**Minimum optical phonon frequency and bulk modulus for a set of crystals of space group Pmmn**

Using PET-OMat-S in UPET, I worked out the minimum optical phonon frequency and bulk modulus for 15 crystals of space group Pmmn, and these calculated values make up the table below.

```json
[
  {"crystal": "Cu3Ag", "min. optical phonon at Γ (cm⁻¹)": 71.5, "bulk modulus (GPa)": 124},
  {"crystal": "CuAg", "min. optical phonon at Γ (cm⁻¹)": 64.0, "bulk modulus (GPa)": 109},
  {"crystal": "CoCu", "min. optical phonon at Γ (cm⁻¹)": 131.1, "bulk modulus (GPa)": 166},
  {"crystal": "NiCu2Sn", "min. optical phonon at Γ (cm⁻¹)": 83.6, "bulk modulus (GPa)": 126},
  {"crystal": "Co3Ag", "min. optical phonon at Γ (cm⁻¹)": 83.1, "bulk modulus (GPa)": 147},
  {"crystal": "NiPd", "min. optical phonon at Γ (cm⁻¹)": 114.5, "bulk modulus (GPa)": 178},
  {"crystal": "Ni3Pd", "min. optical phonon at Γ (cm⁻¹)": 102.1, "bulk modulus (GPa)": 186},
  {"crystal": "Cu3Pb", "min. optical phonon at Γ (cm⁻¹)": 48.0, "bulk modulus (GPa)": 70},
  {"crystal": "HfVNi4", "min. optical phonon at Γ (cm⁻¹)": 76.6, "bulk modulus (GPa)": 173},
  {"crystal": "Ni3Ru", "min. optical phonon at Γ (cm⁻¹)": 134.1, "bulk modulus (GPa)": 188},
  {"crystal": "NiPdSi2", "min. optical phonon at Γ (cm⁻¹)": 88.2, "bulk modulus (GPa)": 159},
  {"crystal": "Cu3Bi", "min. optical phonon at Γ (cm⁻¹)": 58.0, "bulk modulus (GPa)": 87},
  {"crystal": "ZrTiC2", "min. optical phonon at Γ (cm⁻¹)": 186.1, "bulk modulus (GPa)": 224},
  {"crystal": "TaVNi4", "min. optical phonon at Γ (cm⁻¹)": 93.7, "bulk modulus (GPa)": 203},
  {"crystal": "Li2VAlO4", "min. optical phonon at Γ (cm⁻¹)": 103.3, "bulk modulus (GPa)": 113}
]
```

Broadly speaking, the minimum optical phonon frequency and the bulk modulus rise together, though there are some exceptions. One exception concerns Li2VAlO4 and HfVNi4. The minimum optical phonon frequency is higher for Li2VAlO4 (103.3 cm⁻¹) than for HfVNi4 (76.6 cm⁻¹), while the bulk modulus of Li2VAlO4, at 113 GPa, is lower than that of HfVNi4, at 173 GPa.